Point defects in crystals that contain sulfur compared by defect formation energy and maximum gap near the Fermi level

Values of defect formation energy and maximum gap near the Fermi level were computed with PBEsol in Quantum ESPRESSO for 12 point defects in crystals that contain sulfur. They are listed below.

| crystal | crystal structure | defect | defect formation energy (eV) | max. gap near the Fermi level (eV) |
|---|---|---|---|---|
| Mg6Te2SeS3 | Pmm2 | S-on-Te antisite (site 2 of 2), cell of 24 atoms | -1.19 | 1.60 |
| Pb2TeS | R-3m | Li interstitial, cell of 29 atoms | -0.34 | 0.40 |
| Cd4Se3S | P-43m | S-on-Se antisite, cell of 32 atoms | -0.13 | 0.56 |
| Zn4TeSe2S | Pm | Te-on-Se antisite (site 1 of 2), cell of 32 atoms | 0.65 | 0.84 |
| HfSnS4 | Imma | S vacancy (next to 1 Hf and 2 Sn), cell of 23 atoms | 1.29 | 0.23 |
| SiSn3S8 | – | S vacancy (site 2 of 3), sheet, cell of 23 atoms | 1.50 | 0.51 |
| Zn6CdHgS8 | P3m1 | S vacancy (site 1 of 8), cell of 47 atoms | 1.91 | 0.81 |
| Mg3HgSeS3 | Pm | Hg vacancy, cell of 31 atoms | 2.21 | 1.35 |
| CdHgSeS | R3m | Hg-on-Se antisite, −3% biaxial strain in the (0001) plane, cell of 28 atoms | 2.34 | 0.30 |
| Cd2SeS | Cm | S vacancy (site 1 of 3), cell of 35 atoms | 2.73 | 1.31 |
| Mg2ZnCdS4 | R3m | S vacancy (next to 3 Mg and 1 Zn), cell of 31 atoms | 3.92 | 1.45 |
| Ca6SeSO4 | P-3m1 | O vacancy (site 2 of 2), cell of 35 atoms | 6.43 | 0.51 |

A clear trend of the defect formation energy with the maximum gap near the Fermi level is not found for these crystals. The S-on-Te antisite in Mg6Te2SeS3 has the largest maximum gap near the Fermi level (1.60 eV) and the S vacancy in HfSnS4 the smallest (0.23 eV).

The energies listed are for neutral defects, where atoms are exchanged with the pure elements.